**Band gap, lattice parameter c and density for crystals of space group I4mm that contain tin**

The table lists 6 crystals of space group I4mm that contain tin. For each, it gives the band gap, lattice parameter c and density. The values were calculated with LDA in GPAW 26.7.0. The band gaps here came from LDA. Such gaps are usually smaller than measured ones. Volumes from LDA are usually slightly below measured ones, which makes densities slightly high.

```
crystal     band gap (eV)   c (Å)  density (g/cm³)
Cu2AuPdSn2            0.0  12.996             11.2
Cu2AgAuSn2            0.0  12.495             10.8
CdSnO2                0.8   9.503              6.4
CuSnO2                0.0   8.340              6.0
ZnSnO2                1.3   8.740              5.9
WSnO5                 2.3   9.181              5.1
```

We saw a tendency in the table. Where the density was higher, the band gap was mostly smaller. Compare CdSnO2 with CuSnO2. The density of CdSnO2 was 6.4 g/cm³, that of CuSnO2 was 6.0 g/cm³. The band gap came to 0.8 eV and 0.0 eV. So the band gap of CdSnO2 was larger, against the tendency. Compare CuSnO2 with ZnSnO2. Their density values were close, 6.0 g/cm³ and 5.9 g/cm³. Their band gap values, 0.0 eV and 1.3 eV, were clearly apart. The 3 crystals that contain copper had a mean band gap of 0.0 eV. The others averaged 1.5 eV.